### Calculated Poisson's ratio, transverse speed of sound, elastic constant C11 and shear modulus of crystals that contain thallium

The following table gathers calculated values of the Poisson's ratio, transverse speed of sound, elastic constant C11 and shear modulus for 7 crystals that contain thallium. All of them come from PBEsol calculations carried out in CP2K.

```
crystal  structure  Poisson's ratio  transverse speed of sound (km/s)  C11 (GPa)  shear modulus (GPa)
Tl3IBr2      P-6m2           0.3690                             0.914      20.75                    5
InTlSeS        R3m           0.3016                             1.797      83.84                   23
LaTlSe2       R-3m           0.2724                             1.803      70.59                   22
LuTlSe2       R-3m           0.2518                             1.827      82.17                   27
YTlSe2        R-3m           0.2558                             1.989      79.46                   26
ScTlSe2       R-3m           0.2563                             2.074      85.79                   29
GaTlAsP        R3m           0.2736                             2.259     106.51                   32
```

The transverse speed of sound spans a range from 0.914 km/s for Tl3IBr2 to 2.259 km/s for GaTlAsP. As a rule, crystals with a higher shear modulus also tend to have a higher transverse speed of sound, though the tendency is not strict. One exception is InTlSeS: its shear modulus of 23 GPa is higher than that of LaTlSe2 (22 GPa), but its transverse speed of sound, 1.797 km/s, is lower than the 1.803 km/s of LaTlSe2. A clear group trend appears in ScTlSe2 2.074 km/s, YTlSe2 1.989 km/s, LaTlSe2 1.803 km/s, where the transverse speed of sound decreases step by step as one element moves down its group.